### Films with (001) faces: mean nearest-neighbour distance and surface energy

This record gives calculated mean nearest-neighbour distance and surface energy for 20 films with (001) faces. The calculations were run in UPET with PET-OMAD-S.

| crystal | crystal structure | film | mean nearest-neighbour distance (Å) | surface energy (J/m²) |
|---|---|---|---|---|
| Si2C(001) | Fd-3m | 8.1 Å | 1.9946 | 0.913 |
| Pd(001) | fcc | 9.7 Å | 2.7291 | 1.768 |
| Al2O3(001) | C2/m | 5.5 Å | 1.7530 | 1.117 |
| SrSi2(001) | P4_332 | 6.5 Å | 2.6324 | 0.829 |
| In3Ru(001) | P4_2/mnm | 7.2 Å | 2.6401 | 1.406 |
| Zr2TiN3(001) | I4/mmm | 13.5 Å | 2.1587 | 1.165 |
| FeSb2(001) | Pnnm | 4.7 Å | 2.3326 | 1.062 |
| TiGe2(001) | Fddd | 6.6 Å | 2.6069 | 1.658 |
| FeNiSi2(001) | P2_1 | 13.4 Å | 2.2642 | 2.883 |
| TiGe2O6(001) | C2 | 5.8 Å | 1.7188 | 1.405 |
| HfC(001) | rock salt | 18.4 Å | 2.2691 | 1.907 |
| Ta4InTe4Se4(001) | F-43m | 5.5 Å | 2.6097 | 0.380 |
| Al12Mo(001) | Im-3 | 11.4 Å | 2.6820 | 1.270 |
| LiZn(001) | Fd-3m | 7.4 Å | 2.5868 | 0.936 |
| Y2HfO5(001) | Cmcm | 10.8 Å | 2.0824 | 1.382 |
| SbO2(001) | C2/c | 11.7 Å | 1.9822 | 1.256 |
| RhGe(001) | Pnma | 9.7 Å | 2.4205 | 1.696 |
| MgO(001) | rock salt | 12.7 Å | 2.1037 | 0.966 |
| Sr2PdO3(001) | Immm | 12.7 Å | 2.1631 | 0.646 |
| ZnO(001) | rock salt | 13.0 Å | 2.1201 | 0.685 |

The data showed no consistent trend between the mean nearest-neighbour distance and the surface energy. In3Ru(001) and Ta4InTe4Se4(001) had nearly the same mean nearest-neighbour distance (2.6401 Å and 2.6097 Å) but clearly different surface energy: 1.406 J/m² against 0.380 J/m². The surface energy ranged from 0.380 J/m² for Ta4InTe4Se4(001) to 2.883 J/m² for FeNiSi2(001).